**Table of minimum direct gap, electron affinity and ionisation energy for a set of films that contain arsenic**

Listed below are the minimum direct gap, electron affinity and ionisation energy of 10 films that contain arsenic. All values are calculated, with HSEsol as the method and VASP as the program. Structural relaxation had been carried out in advance with r2SCAN, and the resulting geometries were used as given.

| crystal | crystal structure | film | minimum direct gap (eV) | electron affinity (eV) | ionisation energy (eV) |
|---|---|---|---|---|---|
| KSnAs(10-10) | P6_3mc | 3.6 Å | 1.30 | 3.5 | 4.63 |
| RbPb2AsBr2(11-20) | P-6m2 | 6.4 Å | 1.10 | 3.8 | 4.88 |
| GaIn4As5(100) | I-4 | 19.0 Å | 1.19 | 3.8 | 4.97 |
| Al2Ga3SbAs3N3(10-10) | P31m | 10.3 Å | 1.15 | 3.9 | 5.06 |
| Ga2In2SbAs3(010) | Cm | 10.6 Å | 1.18 | 4.0 | 5.22 |
| B3SbAs2(11-20) | P3m1 | 7.0 Å | 1.41 | 4.5 | 5.51 |
| MgSiAs2(110) | I-42d | 8.4 Å | 1.55 | 4.1 | 5.65 |
| AlIn2As3(100) | I-4m2 | 4.2 Å | 2.29 | 3.4 | 5.66 |
| AlInAs2(11-20) | P3m1 | 8.3 Å | 2.13 | 3.6 | 5.74 |
| AlAs(110) | zinc blende | 18.1 Å | 2.18 | 4.2 | 5.83 |

- Among all entries, the ionisation energy is highest for AlAs(110), with 5.83 eV, and lowest for KSnAs(10-10), with 4.63 eV.
- The table shows a tendency for minimum direct gap and ionisation energy to increase together, though not without exceptions.
- KSnAs(10-10) and Al2Ga3SbAs3N3(10-10) form an exception: the larger minimum direct gap belongs to KSnAs(10-10) (1.30 eV, compared with 1.15 eV), whereas its ionisation energy (4.63 eV) is lower than that of Al2Ga3SbAs3N3(10-10) (5.06 eV).
- A distinction can be drawn between the 4 crystals that contain aluminium, with a mean ionisation energy of 5.57 eV, and the rest, with 5.14 eV.